**Calculated band gaps of crystals that contain boron**

Below are the band gaps of 10 crystals that contain boron. The values come from PBE calculations done in GPAW 26.7.0, not from measurement. We did not relax the structures with the same method: that step was done with PBEsol. The mean atomic mass is listed for reference and follows from the formula, not from any calculation.

<table>
<tr><th>crystal</th><th>structure</th><th>band gap (eV)</th><th>mean atomic mass (u)</th></tr>
<tr><td>Al2GaB3N6</td><td>Cm</td><td>4.202</td><td>20.01</td></tr>
<tr><td>MgZrB2O6</td><td>R-3</td><td>4.345</td><td>23.31</td></tr>
<tr><td>GaBO3</td><td>R-3c</td><td>4.173</td><td>25.71</td></tr>
<tr><td>Al3BSbP3</td><td>P3m1</td><td>0.000</td><td>38.30</td></tr>
<tr><td>YGa4BN6</td><td>P3m1</td><td>1.634</td><td>38.55</td></tr>
<tr><td>Ga2InBN4</td><td>Cm</td><td>1.163</td><td>40.14</td></tr>
<tr><td>Sc3PbB</td><td>Pm-3m</td><td>0.000</td><td>70.58</td></tr>
<tr><td>AlIn2BAs4</td><td>P3m1</td><td>0.000</td><td>70.89</td></tr>
<tr><td>Ta3B4</td><td>Immm</td><td>0.000</td><td>83.73</td></tr>
<tr><td>Ga3BSb4</td><td>P3m1</td><td>0.000</td><td>88.38</td></tr>
</table>

As a rule, the mean atomic mass tends to be lower where the band gap is larger. Compare Ga2InBN4 and Al3BSbP3: Ga2InBN4 has a larger band gap, 1.163 eV against 0.000 eV, and still its mean atomic mass of 40.14 u is higher than the 38.30 u of Al3BSbP3.